Computed mean nearest-neighbour distance, formation energy and density of crystals that contain silver

Using the unnamed code with PBEsol, the mean nearest-neighbour distance, formation energy and density were calculated for 14 crystals that contain silver, and the table below presents them side by side.

| crystal | structure | mean nearest-neighbour distance (Å) | formation energy (eV/atom) | density (g/cm³) |
|---|---|---|---|---|
| AgRu2W | Heusler | 2.6704 | 0.36 | 13.985 |
| InAg2Sn | P2/m | 2.9195 | 0.02 | 9.049 |
| AgSn2 | R-3m | 2.8725 | 0.00 | 7.707 |
| In4CuAg | I422 | 2.8115 | -0.02 | 8.540 |
| Ag2Au7 | P-31m | 2.8688 | -0.03 | 17.406 |
| Ag3Rh3Sb2 | P4mm | 2.7592 | -0.06 | 10.914 |
| In3AgAu2Sn6 | Cm | 2.9078 | -0.07 | 9.006 |
| Al2CuAg | Pmmm | 2.6259 | -0.09 | 6.392 |
| Al2CuAgTe4 | I-4 | 2.6017 | -0.29 | 5.396 |
| AlCd2AgTe4 | Amm2 | 2.6897 | -0.31 | 5.635 |
| Ag2PbO2 | I4_1/amd | 2.1443 | -0.38 | 9.158 |
| AgPd2Sn | Heusler | 2.7677 | -0.41 | 11.177 |
| NbAgS3 | R-3 | 2.3864 | -0.59 | 5.040 |
| LuAgAs4O12 | P-1 | 1.7471 | -1.38 | 5.090 |

The formation energy ranges from -1.38 eV/atom for LuAgAs4O12 up to 0.36 eV/atom for AgRu2W, so these two crystals mark the lowest and the highest formation energy in the table. If we order the crystals by mean nearest-neighbour distance, we see that those with a larger mean nearest-neighbour distance mostly also have a higher formation energy, though not in every case. In3AgAu2Sn6 and AgRu2W run against this tendency. In3AgAu2Sn6 has the larger mean nearest-neighbour distance (2.9078 Å against 2.6704 Å), while its formation energy of -0.07 eV/atom is lower than the 0.36 eV/atom of AgRu2W.